# Calculated transverse speed of sound, Poisson's ratio and shear modulus for crystals of space group Cm that contain carbon

The table below lists the transverse speed of sound, Poisson's ratio and shear modulus of 8 crystals of space group Cm that contain carbon, all of which I calculated with MACE-MPA-0 in MACE.

| crystal | transverse speed of sound (km/s) | Poisson's ratio | shear modulus (GPa) |
|---|---|---|---|
| ZrTa3WC5 | 3.97 | 0.27 | 202.90 |
| Ta3Si4Ge2C5 | 2.90 | 0.28 | 68.08 |
| Si6GeSn2C3 | 2.98 | 0.32 | 36.46 |
| Ta5NbC3 | 2.88 | 0.33 | 113.08 |
| Ta3Nb4VC2N6 | 3.49 | 0.33 | 124.93 |
| Si3Sn2C | 2.34 | 0.34 | 25.90 |
| Si3Ge2Sn3C4 | 2.53 | 0.35 | 33.50 |
| GeSn3C2 | 2.16 | 0.35 | 29.27 |

Where one crystal has a higher transverse speed of sound than another, its Poisson's ratio is usually lower. The Poisson's ratio of Ta3Nb4VC2N6 is higher than that of Ta3Si4Ge2C5 (0.33 against 0.28), even though Ta3Nb4VC2N6 has the higher transverse speed of sound (3.49 km/s against 2.90 km/s). A mean Poisson's ratio of 0.30 for the 4 crystals that contain tantalum stands against a mean of 0.34 for all others. Whether all of these crystals can actually be made is not something such calculations reveal, and some exist only on paper.